# Density of states near the Fermi level and work function of films with (010) faces from calculation

Listed below are 10 films with (010) faces, each with its density of states near the Fermi level and work function as calculated with r2SCAN+rVV10 in the unnamed code. All structures had first been relaxed with r2SCAN.

```
crystal          crystal structure    film  DOS within 0.2 eV of the Fermi level (states/eV per atom)  work function (eV)
ZrHfCo4Si4(010)               C2/m   5.5 Å                                                        0.9               4.604
HfCoNiSi2(010)                C2/m   7.4 Å                                                        0.8               4.759
Nb4CN(010)                  P2_1/m   9.3 Å                                                        0.7               3.555
Ni3Sn3Bi(010)                   Cm   4.1 Å                                                        0.7               4.446
Fe6Co5Ni(010)                 Cmmm  17.8 Å                                                        0.6               4.954
Ni3Ag2Sn2(010)                  Cm   8.0 Å                                                        0.6               4.577
TiNbCN(010)                   C2/m   7.7 Å                                                        0.4               3.538
Sc2Pt3Si2(010)                Pbam  13.0 Å                                                        0.4               3.734
NiPt3Si4(010)               P2_1/m   3.5 Å                                                        0.4               4.848
TiRuO4(010)                   Cmmm  13.2 Å                                                        0.3               6.006
```

With 0.9 states/eV per atom, ZrHfCo4Si4(010) has the highest density of states near the Fermi level in the table, and TiRuO4(010) has the lowest, at 0.3 states/eV per atom. In this table the work function and the density of states near the Fermi level show no clear relation. ZrHfCo4Si4(010) and Ni3Ag2Sn2(010) have nearly the same work function (4.604 eV and 4.577 eV) but clearly different densities of states near the Fermi level (0.9 states/eV per atom and 0.6 states/eV per atom).